### Minimum direct gap, density and volume per atom for crystals that contain silicon

Below are the minimum direct gap, density and volume per atom of 10 crystals that contain silicon, as calculated using PBE in Quantum ESPRESSO. Mean atomic mass is included for reference. It is set by the formula and is not a calculated quantity. Densities from PBE are usually a little low, as the volumes it gives are slightly larger than measured.

| crystal | structure | mean atomic mass (u) | minimum direct gap (eV) | density (g/cm³) | volume per atom (Å³) |
|---|---|---|---|---|---|
| Si3Sn | R3 | 50.7 | 0.39 | 3.542 | 23.79 |
| TiSiO4 | Pmma | 23.3 | 3.37 | 1.864 | 20.78 |
| HfSi3O8 | P-4 | 32.6 | 4.96 | 2.893 | 18.69 |
| Ti5SiN8 | I-4 | 27.1 | 1.28 | 3.650 | 12.33 |
| Si6GeC7 | I-4m2 | 23.2 | 1.43 | 3.598 | 10.72 |
| ZrHfSi2O8 | Pm | 37.8 | 2.52 | 6.014 | 10.44 |
| Ti3SiO8 | P2/m | 25.0 | 1.51 | 4.142 | 10.01 |
| LuTaSi2O8 | I-4 | 45.0 | 3.61 | 7.577 | 9.86 |
| TiSiO4 | P2_1/c | 23.3 | 1.51 | 4.166 | 9.30 |
| SiO2 | fluorite | 20.0 | 2.05 | 4.142 | 8.03 |

At the top of the range for volume per atom is Si3Sn, with 23.79 Å³. At the bottom is SiO2, with 8.03 Å³. The data suggest that the volume per atom is generally smaller for crystals with a higher density. This does not hold for every pair. ZrHfSi2O8 has the higher density (6.014 g/cm³ against 4.142 g/cm³ for SiO2), yet its volume per atom is larger: 10.44 Å³ against 8.03 Å³. Although ZrHfSi2O8 has more volume per atom than SiO2, it is denser. The reason is its higher mean atomic mass, 37.8 u compared with 20.0 u. Although the density of Si3Sn (3.542 g/cm³) is close to that of Si6GeC7 (3.598 g/cm³), their volumes per atom differ markedly: 23.79 Å³ against 10.72 Å³.